### Volume per atom and density for a set of crystals of space group P6/mmm

The table lists the volume per atom and density of 14 crystals of space group P6/mmm, calculated with PBE in the unnamed code. The formula alone fixes the mean atomic mass, so it is not a result of the calculations.

<table>
<tr><th>crystal</th><th>volume per atom (Å³)</th><th>mean atomic mass (u)</th><th>density (g/cm³)</th></tr>
<tr><td>Zn2Bi</td><td>22.0</td><td>113</td><td>8.56</td></tr>
<tr><td>ZrGaH3</td><td>15.1</td><td>33</td><td>3.61</td></tr>
<tr><td>Ru4B</td><td>17.6</td><td>83</td><td>7.85</td></tr>
<tr><td>TlB8</td><td>10.8</td><td>32</td><td>4.98</td></tr>
<tr><td>AlIr3Ge</td><td>23.1</td><td>135</td><td>9.73</td></tr>
<tr><td>Cd</td><td>23.6</td><td>112</td><td>7.89</td></tr>
<tr><td>InSe2</td><td>25.7</td><td>91</td><td>5.87</td></tr>
<tr><td>Ba2BCl</td><td>36.2</td><td>80</td><td>3.68</td></tr>
<tr><td>Ge2SbO3</td><td>17.7</td><td>53</td><td>4.93</td></tr>
<tr><td>AlSe</td><td>19.5</td><td>53</td><td>4.52</td></tr>
<tr><td>Hf2F</td><td>20.8</td><td>125</td><td>10.03</td></tr>
<tr><td>SrB2</td><td>13.9</td><td>36</td><td>4.34</td></tr>
<tr><td>ScSbSe3</td><td>31.7</td><td>81</td><td>4.23</td></tr>
<tr><td>YF5</td><td>12.0</td><td>31</td><td>4.25</td></tr>
</table>

Where the volume per atom is larger, the mean atomic mass tends to be higher as well. Ba2BCl and Hf2F go against it. Although the volume per atom of Ba2BCl (36.2 Å³) is larger than that of Hf2F (20.8 Å³), its mean atomic mass (80 u) is lower than the 125 u of Hf2F. Compare ScSbSe3 with Zn2Bi as well. The volume per atom of ScSbSe3 is larger (31.7 Å³ versus 22.0 Å³), while its mean atomic mass is lower (81 u versus 113 u), which is another exception. The mean volume per atom is 25.6 Å³ among the 3 crystals that contain selenium and 19.3 Å³ among the rest. Of these, Ba2BCl has the largest volume per atom (36.2 Å³) and TlB8 the smallest volume per atom (10.8 Å³).